For 13 crystals of space group R3m, the density and minimum direct gap were calculated with LAK using VASP. The values are given below.

```
crystal,density (g/cm³),minimum direct gap (eV)
KBrO3,3.33,4.1
GaAlAs2,4.20,1.3
AlCuS2,3.34,0.3
GaBP2,3.63,1.7
MgSiN2,3.07,2.4
Ga2O3,5.92,2.7
RbS3Br,2.58,2.1
In2AsP,4.92,0.6
Si5Ge4Sn,3.92,0.3
In2O3,6.65,1.6
Al2O3,3.72,5.3
Mg2AsCl,2.46,0.4
Zn3AlInO6,5.55,2.0
```

No clear relation between density and minimum direct gap is seen in this table. The series Al2O3 3.72 g/cm³, Ga2O3 5.92 g/cm³, In2O3 6.65 g/cm³ differs only in one element, taken from successive rows of the same group. The density rises steadily along it. Although the density is nearly equal for KBrO3 (3.33 g/cm³) and AlCuS2 (3.34 g/cm³), their minimum direct gap differs clearly: 4.1 eV against 0.3 eV.